Table of minimum direct gaps for crystals of three elements

Calculations with HSE06 in PySCF gave the minimum direct gaps of the 18 crystals of three elements listed here. The geometries used here came from an earlier relaxation with r2SCAN+D3(BJ). The mean atomic mass was not a calculated result. It followed directly from the chemical formula.

| crystal | structure | mean atomic mass (u) | minimum direct gap (eV) |
|---|---|---|---|
| BiSbSe3 | R3m | 113.53 | 0.51 |
| BiSbTe3 | R3m | 142.71 | 0.57 |
| La2GeI2 | R-3m | 120.85 | 0.66 |
| Sb2Te2Se | R3m | 115.54 | 0.67 |
| La2GeBr2 | R-3m | 102.05 | 0.76 |
| La2GeCl2 | R-3m | 84.27 | 0.78 |
| InCuI4 | C2/m | 114.33 | 0.83 |
| GaIn3Se4 | P3m1 | 91.26 | 0.97 |
| TiSnS4 | P3m1 | 49.14 | 1.33 |
| Ga3InSe4 | P3m1 | 79.98 | 1.35 |
| GaIn3S4 | P3m1 | 67.80 | 1.58 |
| MoTeSe | P-3m1 | 100.84 | 1.66 |
| WTeSe | P-3m1 | 130.14 | 1.75 |
| Hf2Se3S | P3m1 | 104.33 | 2.03 |
| Ga3InS4 | P3m1 | 56.53 | 2.11 |
| ZrSnS4 | P3m1 | 56.36 | 2.50 |
| Al4Se3S | P3m1 | 47.11 | 3.02 |
| AlPS4 | I222 | 31.03 | 3.74 |

The table showed a tendency for crystals of larger minimum direct gap to have a lower mean atomic mass. An exception was WTeSe: its minimum direct gap of 1.75 eV was larger than the 0.78 eV of La2GeCl2, yet its mean atomic mass, 130.14 u, was higher than that of La2GeCl2, 84.27 u. Of the crystals listed, AlPS4 had the largest minimum direct gap, 3.74 eV, and BiSbSe3 had the smallest minimum direct gap, 0.51 eV. Where a single element was replaced by the one below it in its group, the minimum direct gap decreased each time (La2GeCl2 0.78 eV, La2GeBr2 0.76 eV, La2GeI2 0.66 eV). For the 7 crystals that contain sulfur, the mean minimum direct gap came to 2.33 eV. The remaining crystals averaged 0.96 eV.